### Computed Debye temperature, refractive index and shear modulus of crystals that contain carbon

Each row of the table is one of 16 crystals that contain carbon, and the columns give the Debye temperature, refractive index and shear modulus. All values come from calculations with PBEsol, run in the unnamed plane-wave code.

| crystal | structure | elastic Debye temperature (K) | long-wavelength refractive index | shear modulus (GPa) |
|---|---|---|---|---|
| Si7GeC8 | P3m1 | 1059.3 | 2.70 | 181 |
| Si4SnC5 | I-4 | 893.0 | 2.79 | 160 |
| GeC | P3m1 | 729.3 | 2.84 | 152 |
| Si3Ge2PbC6 | P31m | 706.0 | 2.92 | 142 |
| SiCN2 | Pmn2_1 | 1055.8 | 2.38 | 140 |
| Ge2SnC3 | Imm2 | 617.4 | 2.95 | 124 |
| Si3GePb2C6 | P31m | 579.6 | 3.08 | 118 |
| HfSi4C5 | I-4 | 669.4 | 3.10 | 106 |
| Y2C3N6 | C2/m | 509.8 | 2.16 | 45 |
| ZnCd2C3N6 | C2/m | 352.4 | 2.18 | 27 |
| ZnCdC2N4 | P-3m1 | 344.5 | 2.19 | 25 |
| ZnCdC2N4 | R-3m | 340.9 | 2.20 | 24 |
| La4C4SO3 | Cm | 212.5 | 2.28 | 14 |
| Na5LiC6 | Imm2 | 356.8 | 1.66 | 12 |
| CuAg2SeC3S2N3 | Cm | 204.1 | 2.05 | 9 |
| CuAg2Se3C3N3 | Cm | 184.8 | 2.08 | 9 |

The refractive index ranges from 1.66 for Na5LiC6 to 3.10 for HfSi4C5. Crystals with a higher refractive index mostly have a higher shear modulus as well, though not in every case. Not every pair follows the trend. HfSi4C5, whose refractive index is higher than that of Si7GeC8 (3.10 versus 2.70), has a shear modulus of 106 GPa, which is lower than the 181 GPa found for Si7GeC8. Among the crystals, 5 contain germanium. Their mean refractive index is 2.90, compared with 2.28 for the others.